Surface energy, density of states near the Fermi level and mean nearest-neighbour distance of films that contain tin

Listed here are 6 films that contain tin with their surface energy, density of states near the Fermi level and mean nearest-neighbour distance. The values come from calculations with PBEsol, run in GPAW.

| crystal | crystal structure | film | surface energy (J/m²) | DOS within 0.2 eV of the Fermi level (states/eV per atom) | mean nearest-neighbour distance (Å) |
|---|---|---|---|---|---|
| VGeSn(010) | Fdd2 | 9.0 Å | 1.2 | 0.947 | 2.593 |
| Ni3Sn(0001) | P6_3/mmc | 4.2 Å | 1.6 | 1.426 | 2.471 |
| Mg2Cu2SnSb(100) | Pmn2_1 | 8.7 Å | 1.0 | 0.375 | 2.612 |
| Ge2Sn3Pb(010) | Imm2 | 6.7 Å | 0.6 | 0.341 | 2.746 |
| CuAgPdSn(100) | Pmn2_1 | 6.8 Å | 1.0 | 0.519 | 2.725 |
| SnTe2(001) | Pa-3 | 11.2 Å | 0.2 | 0.365 | 2.854 |

In most cases, a crystal whose surface energy is higher has a smaller mean nearest-neighbour distance. Of the crystals listed, Ni3Sn(0001) has the highest surface energy, 1.6 J/m², and SnTe2(001) the lowest, 0.2 J/m².